### Calculated electron affinity, minimum direct gap and mean nearest-neighbour distance for films that contain aluminium

The values in the following table are the electron affinity, minimum direct gap and mean nearest-neighbour distance of 18 films that contain aluminium. I obtained them from PBEsol calculations carried out in the unnamed plane-wave code.

| crystal | crystal structure | film | electron affinity (eV) | minimum direct gap (eV) | mean nearest-neighbour distance (Å) |
|---|---|---|---|---|---|
| Al2GaAs2P(11-20) | P3m1 | 5.9 Å | 5.09 | 0.419 | 2.39 |
| Al2Ga3As5(11-20) | R3m | 6.0 Å | 4.99 | 0.394 | 2.44 |
| AlGa4As5(11-20) | R3m | 6.0 Å | 4.93 | 0.453 | 2.44 |
| AlInSbP(11-20) | R3m | 10.5 Å | 4.44 | 0.736 | 2.51 |
| AlInCu2O4(10-10) | P-3m1 | 5.3 Å | 4.36 | 1.183 | 1.86 |
| Al2GaInN4(100) | I-4 | 9.1 Å | 4.33 | 0.576 | 1.87 |
| AlInAs2(11-20) | R3m | 10.4 Å | 4.33 | 1.059 | 2.49 |
| AlGa3In2N6(10-10) | P31m | 9.9 Å | 4.24 | 1.220 | 1.93 |
| Zn7Al7As2P5S7(11-20) | – | 13 Å, As at the surface | 4.09 | 1.991 | 2.31 |
| GaAlAs2(11-20) | P3m1 | 8.0 Å | 3.97 | 1.630 | 2.42 |
| Al2InAs2P(100) | I-4m2 | 4.1 Å | 3.77 | 1.621 | 2.39 |
| AlGaInSb2P(110) | C222_1 | 5.7 Å | 3.76 | 0.873 | 2.56 |
| AlInAsP(11-20) | R3m | 4.1 Å | 3.72 | 1.959 | 2.39 |
| AlGaAg2As2I2(100) | C2 | 6.1 Å | 3.67 | 1.442 | 2.52 |
| Sc2AlCu3O6(11-20) | – | 10 Å, Al at the surface | 3.05 | 2.229 | 1.86 |
| ScZnAlO4(11-20) | R3m | 8.0 Å | 2.82 | 3.174 | 1.89 |
| ScAlGaN3(11-20) | P3m1 | 6.4 Å | 2.74 | 2.008 | 1.89 |
| TaAlO4(001) | C2/m | 6.1 Å | 2.51 | 4.369 | 1.86 |

I see a general tendency for the electron affinity to be smaller in crystals whose minimum direct gap is larger. The electron affinity of Zn7Al7As2P5S7(11-20) is larger than that of AlGaAg2As2I2(100) (4.09 eV against 3.67 eV), even though Zn7Al7As2P5S7(11-20) has the larger minimum direct gap (1.991 eV against 1.442 eV).